Listed are 10 crystals that contain arsenic with their band gaps, as calculated by WC in GPAW 26.7.0. The geometries were taken from an earlier relaxation with PBEsol. Unlike the other values, the mean atomic mass was not calculated but taken from the formula.

```
crystal     structure  band gap (eV)  mean atomic mass (u)
Hf2AsP       P6_3/mmc           0.00                115.72
Sb3AsSe3          R3m           0.86                 96.73
In4SbAs2P        Amm2           0.00                 95.23
BaNi2GeAs          Cm           0.00                 80.45
Ga5Sb2AsN2         C2           0.00                 69.51
GaBSbAs           R3m           0.58                 69.30
Ga3AlAs4         P3m1           0.60                 66.98
Ga2AsP           Ima2           1.02                 61.34
Al4SbAs2P          Pm           0.89                 51.31
Nb2SbAsO8          P1           1.77                 42.54
```

A larger band gap mostly goes with a lower mean atomic mass. The tendency does not hold for Sb3AsSe3 compared with Ga5Sb2AsN2. With band gap values of 0.86 eV and 0.00 eV, their mean atomic masses are 96.73 u and 69.51 u, so the mean atomic mass of Sb3AsSe3 is higher.